For 9 point defects in crystals that contain nickel, we calculated the maximum shift of a host atom, maximum atomic spin moment, outward shift of the neighbours and defect formation energy with PBE in VASP, and the results are collected below.

\begin{tabular}{lrrrrrr}
\hline
crystal & crystal structure & defect & max. shift of a host atom (Å) & max. spin moment of an atom (μB) & mean outward shift of neighbours (Å) & defect formation energy (eV) \\
\hline
InNi2SbO6 & R3 & Sb vacancy, cell of 39 atoms & 0.3 & 1.50 & 0.2 & 6.11 \\
MgNiO2 & R-3m & Mg vacancy, cell of 27 atoms & 0.2 & 1.53 & 0.2 & 4.69 \\
NiN2O6 & Pa-3 & O vacancy, cell of 35 atoms & 0.2 & 1.58 & -0.1 & 1.22 \\
Al5Co4Ni & P4/m & Co vacancy, cell of 29 atoms & 0.1 & 0.12 & -0.1 & 0.88 \\
VNiSi & half-Heusler & V vacancy, cell of 23 atoms & 0.1 & 0.31 & 0.1 & 0.28 \\
MnNi & CsCl type & Ni-on-Mn antisite, cell of 32 atoms & 0.1 & 3.54 & 0.0 & -0.05 \\
Ni2Pt & CdI2 type & Ni-on-Pt antisite, cell of 27 atoms & 0.0 & 0.77 & 0.0 & 0.02 \\
FeNiN & P4/mmm & Fe-on-Ni antisite, cell of 24 atoms & 0.0 & 2.19 & 0.0 & 0.09 \\
MnNi3 & Cu3Au type & Ni-on-Mn antisite, cell of 32 atoms & 0.0 & 3.33 & 0.0 & 0.27 \\
\hline
\end{tabular}

The defect formation energy ranges from −0.05 eV for the Ni-on-Mn antisite in MnNi up to 6.11 eV for the Sb vacancy in InNi2SbO6. The maximum shift of a host atom and the defect formation energy go roughly together in this table, in that a larger maximum shift of a host atom usually comes with a higher defect formation energy. One exception is the Ni-on-Mn antisite in MnNi against the Ni-on-Mn antisite in MnNi3: the Ni-on-Mn antisite in MnNi has the larger maximum shift of a host atom (0.1 Å against 0.0 Å), yet its defect formation energy is lower, at −0.05 eV compared with 0.27 eV. The mean defect formation energy is 4.01 eV for the 3 crystals that contain oxygen and 0.25 eV for all the others.

Defect energies here are for neutral defects, with atoms exchanged with the pure elements.